# Computed data for crystals of space group P6_3/mmc: density and volume per atom

For 11 crystals of space group P6_3/mmc, the table gives the density and volume per atom as calculated with r2SCAN in the unnamed plane-wave code. Mean atomic masses are taken from the formulas, not from the calculations.

```json
[
  {"crystal": "Ir", "density (g/cm³)": 22.43, "mean atomic mass (u)": 192, "volume per atom (Å³)": 14.23},
  {"crystal": "Zn2W", "density (g/cm³)": 11.73, "mean atomic mass (u)": 105, "volume per atom (Å³)": 14.84},
  {"crystal": "Bi", "density (g/cm³)": 11.10, "mean atomic mass (u)": 209, "volume per atom (Å³)": 31.27},
  {"crystal": "PbTe", "density (g/cm³)": 6.46, "mean atomic mass (u)": 167, "volume per atom (Å³)": 43.04},
  {"crystal": "Y", "density (g/cm³)": 4.42, "mean atomic mass (u)": 89, "volume per atom (Å³)": 33.36},
  {"crystal": "Ti4AlC3", "density (g/cm³)": 4.38, "mean atomic mass (u)": 32, "volume per atom (Å³)": 12.04},
  {"crystal": "SiSe3", "density (g/cm³)": 4.34, "mean atomic mass (u)": 66, "volume per atom (Å³)": 25.36},
  {"crystal": "AlN", "density (g/cm³)": 3.51, "mean atomic mass (u)": 20, "volume per atom (Å³)": 9.70},
  {"crystal": "Sc2Al", "density (g/cm³)": 3.04, "mean atomic mass (u)": 39, "volume per atom (Å³)": 21.29},
  {"crystal": "CaO", "density (g/cm³)": 2.85, "mean atomic mass (u)": 28, "volume per atom (Å³)": 16.37},
  {"crystal": "Be", "density (g/cm³)": 1.89, "mean atomic mass (u)": 9, "volume per atom (Å³)": 7.90}
]
```

The density ranges from 1.89 g/cm³ for Be to 22.43 g/cm³ for Ir. In general, the mean atomic mass is higher for crystals whose density is higher. One exception is Ir, whose density (22.43 g/cm³) is higher than that of Bi (11.10 g/cm³) while its mean atomic mass (192 u) is lower than that of Bi (209 u). The lower density of Bi relative to Ir, despite heavier atoms, follows from its larger volume per atom: 31.27 Å³ for Bi and 14.23 Å³ for Ir.